# Computed minimum direct gaps for crystals of space group C2/m

Below are 12 crystals of space group C2/m. The minimum direct gaps shown for them are PBE+rVV10L results from VASP. Before these calculations, the crystal structures had been relaxed. The method for that was PBE+D3(BJ). One column is different. The mean atomic mass comes from the formula, not from the calculations.

```json
[
  {"crystal": "As2S3", "minimum direct gap (eV)": 1.008, "mean atomic mass (u)": 49},
  {"crystal": "GeP", "minimum direct gap (eV)": 0.369, "mean atomic mass (u)": 52},
  {"crystal": "ZrHfS4", "minimum direct gap (eV)": 0.707, "mean atomic mass (u)": 66},
  {"crystal": "ZrSeS", "minimum direct gap (eV)": 0.487, "mean atomic mass (u)": 67},
  {"crystal": "Sb2S3", "minimum direct gap (eV)": 0.841, "mean atomic mass (u)": 68},
  {"crystal": "WMoS4", "minimum direct gap (eV)": 1.538, "mean atomic mass (u)": 68},
  {"crystal": "CuBiCl4", "minimum direct gap (eV)": 0.654, "mean atomic mass (u)": 69},
  {"crystal": "Sn3Se4S2", "minimum direct gap (eV)": 0.668, "mean atomic mass (u)": 82},
  {"crystal": "BiSbS3", "minimum direct gap (eV)": 0.540, "mean atomic mass (u)": 85},
  {"crystal": "AuBiCl4", "minimum direct gap (eV)": 1.057, "mean atomic mass (u)": 91},
  {"crystal": "GaTe", "minimum direct gap (eV)": 0.728, "mean atomic mass (u)": 99},
  {"crystal": "As2Te3", "minimum direct gap (eV)": 0.433, "mean atomic mass (u)": 107}
]
```

WMoS4 has the largest minimum direct gap here, 1.538 eV. GeP has the smallest, 0.369 eV. Put the minimum direct gap next to the mean atomic mass. No clear pattern shows up in this set.